### Computed elastic constant C11, shear modulus and elastic constant C13 for a set of crystals of space group P4/mmm

This entry collects the elastic constant C11, shear modulus and elastic constant C13 of 10 crystals of space group P4/mmm. The values are results of MACE-MPA-0 calculations performed with MACE 0.3.16. Unlike the other columns, the mean atomic mass requires no calculation, being fixed by the formula.

```
crystal      C11 (GPa)  shear modulus (GPa)  C13 (GPa)  mean atomic mass (u)
KLuSn2O6           277                 82.7       86.0                  54.7
Sn2Pb2Te3Se         64                 20.2       11.6                 139.2
FeNiPdPt           288                 88.8      161.7                 104.0
ScBN2              447                124.3      137.8                  20.9
ZrHfSiC            276                 96.2       44.8                  77.5
MgZn3O4            290                 75.0      139.3                  35.6
NbCo2Rh            374                112.0      189.9                  78.4
Ba2CeSnO6          199                 60.7       66.5                  62.9
CdHgS2             103                 24.4       52.5                  94.3
TiZnCo6C2          400                 91.1      121.8                  49.1
```

The shear modulus ranges from 20.2 GPa for Sn2Pb2Te3Se to 124.3 GPa for ScBN2. The elastic constant C11 generally increases with the shear modulus. Where the shear modulus is higher, the elastic constant C11 is for the most part higher too. Compare ZrHfSiC and MgZn3O4: the shear modulus is higher for ZrHfSiC (96.2 GPa against 75.0 GPa), whereas the elastic constant C11 of ZrHfSiC is lower (276 GPa against 290 GPa). This does not follow the tendency. A mean shear modulus of 54.5 GPa is found for the 3 crystals that contain tin, and one of 87.4 GPa for all other crystals in the table.